The following table gives the effective electron mass, formation energy and band gap of 6 crystals of space group Pmn2_1 that contain oxygen, as calculated in CP2K 2026.2 with PBE. The mean atomic mass in the table is not a result of the calculations. It follows directly from the formula.

```json
[
  {"crystal": "Sc2HfPbO6", "electron mass (mₑ)": 2.941, "formation energy (eV/atom)": -2.99, "mean atomic mass (u)": 57, "band gap (eV)": 3.072},
  {"crystal": "LaTaO4", "electron mass (mₑ)": 0.687, "formation energy (eV/atom)": -3.09, "mean atomic mass (u)": 64, "band gap (eV)": 4.054},
  {"crystal": "Li3SbO4", "electron mass (mₑ)": 0.555, "formation energy (eV/atom)": -1.70, "mean atomic mass (u)": 26, "band gap (eV)": 2.925},
  {"crystal": "Li3TaO4", "electron mass (mₑ)": 0.662, "formation energy (eV/atom)": -2.54, "mean atomic mass (u)": 33, "band gap (eV)": 5.197},
  {"crystal": "Li3AsO4", "electron mass (mₑ)": 0.625, "formation energy (eV/atom)": -1.85, "mean atomic mass (u)": 20, "band gap (eV)": 4.176},
  {"crystal": "Li3PO4", "electron mass (mₑ)": 0.604, "formation energy (eV/atom)": -2.39, "mean atomic mass (u)": 14, "band gap (eV)": 5.902}
]
```

The largest effective electron mass in the table belongs to Sc2HfPbO6 (2.941 mₑ), and the smallest belongs to Li3SbO4 (0.555 mₑ). The formation energy and the effective electron mass mostly move in opposite directions. A crystal with a higher formation energy usually has a smaller effective electron mass. Comparing Sc2HfPbO6 with LaTaO4 shows an exception. The formation energy of Sc2HfPbO6 is higher (-2.99 eV/atom against -3.09 eV/atom), while its effective electron mass is larger (2.941 mₑ against 0.687 mₑ). The series Li3PO4 0.604 mₑ, Li3AsO4 0.625 mₑ, Li3SbO4 0.555 mₑ differs only in one element, taken further down the same group each time. The effective electron mass does not follow one direction throughout.